Surface energy and electron affinity of films that contain phosphorus

For 11 films that contain phosphorus, the surface energy and electron affinity were obtained from PBEsol calculations carried out with GPAW 26.7.0, and the results are collected in the following table.

\begin{tabular}{lrrrr}
\hline
crystal & crystal structure & film & surface energy (J/m²) & electron affinity (eV) \\
\hline
Ga3AsP2(110) & Cmc2\_1 & 7.6 Å & 0.7 & 3.70 \\
TiWAsP(010) & Imm2 & 6.6 Å & 2.4 & 4.61 \\
ZnP2(100) & Pna2\_1 & 4.6 Å & 0.6 & 3.59 \\
GaInP2(11-20) & R3m & 6.0 Å & 0.8 & 4.81 \\
AlInP2(11-20) & P3m1 & 14.0 Å & 0.7 & 4.12 \\
Zn2PI(11-20) & P3m1 & 4.0 Å & 0.3 & 3.05 \\
Al3In2AsP4(100) & Imm2 & 4.0 Å & 0.7 & 3.75 \\
Mg3P2(10-11) & P-3m1 & 12.5 Å & 1.0 & 4.20 \\
B4PN3(11-20) & P3m1 & 5.4 Å & -0.2 & 4.17 \\
Al5AsP4(100) & I-4 & 13.1 Å & 1.5 & 4.75 \\
NaLi5P2(11-20) & P3m1 & 6.5 Å & 0.7 & 2.49 \\
\hline
\end{tabular}

A higher surface energy is usually accompanied by a larger electron affinity in this table. Not every crystal fits. NaLi5P2(11-20) has a higher surface energy than B4PN3(11-20) (0.7 J/m² against −0.2 J/m²), but a smaller electron affinity (2.49 eV against 4.17 eV). Of all the entries, GaInP2(11-20) shows the largest electron affinity (4.81 eV) and NaLi5P2(11-20) the smallest (2.49 eV).